**Longitudinal speed of sound, transverse speed of sound, Poisson's ratio and Young's modulus of crystals that contain arsenic**

The table below lists the longitudinal speed of sound, transverse speed of sound, Poisson's ratio and Young's modulus of 15 crystals that contain arsenic. All values were calculated with GFN1-xTB in tblite 0.8.0.

| crystal | longitudinal speed of sound (km/s) | transverse speed of sound (km/s) | Poisson's ratio | Young's modulus (GPa) |
|---|---|---|---|---|
| In3As2P (C222) | 3.9 | 1.78 | 0.3677 | 46 |
| Ga2InAs3 (P6_3mc) | 4.1 | 2.14 | 0.3180 | 65 |
| AlGa2As3 (Pm) | 4.5 | 2.39 | 0.2999 | 69 |
| Ga4SbAs5 (Cm) | 4.2 | 2.21 | 0.3141 | 70 |
| In8AsP7 (R3) | 4.4 | 2.24 | 0.3243 | 70 |
| Ga4SbAs3 (P6_3mc) | 4.3 | 2.30 | 0.2929 | 70 |
| AlGa5As4P2 (Pmm2) | 4.5 | 2.51 | 0.2719 | 71 |
| Al4GaAs5 (R3m) | 5.0 | 2.61 | 0.3084 | 74 |
| Al6GaAs6P (Cm) | 5.2 | 2.77 | 0.3037 | 77 |
| Al6Ga4In2As3P9 (P1) | 5.5 | 2.91 | 0.3060 | 80 |
| Al5GaAs4P2 (Cm) | 5.5 | 2.97 | 0.2956 | 82 |
| Al2Ga4SbAs2P3 (Cm) | 5.1 | 2.78 | 0.2869 | 82 |
| AlGa6As5N2 (Cm) | 4.6 | 2.56 | 0.2767 | 84 |
| Al4AsP3 (Amm2) | 6.6 | 3.66 | 0.2813 | 92 |
| B6AsP5 (Cm) | 10.1 | 6.31 | 0.1742 | 314 |

The Young's modulus ranges from 46 GPa for In3As2P to 314 GPa for B6AsP5. Where the transverse speed of sound is higher, the Young's modulus is mostly higher too. The tendency does not hold for Al6Ga4In2As3P9 and AlGa6As5N2: Al6Ga4In2As3P9 has the higher transverse speed of sound, 2.91 km/s against 2.56 km/s, but a lower Young's modulus, 80 GPa against 84 GPa. The 11 crystals that contain gallium have a mean Young's modulus of 75 GPa. For the others, the mean is 130 GPa.

Calculations of this kind do not show whether all of these crystals can be made. Some of them exist only on paper.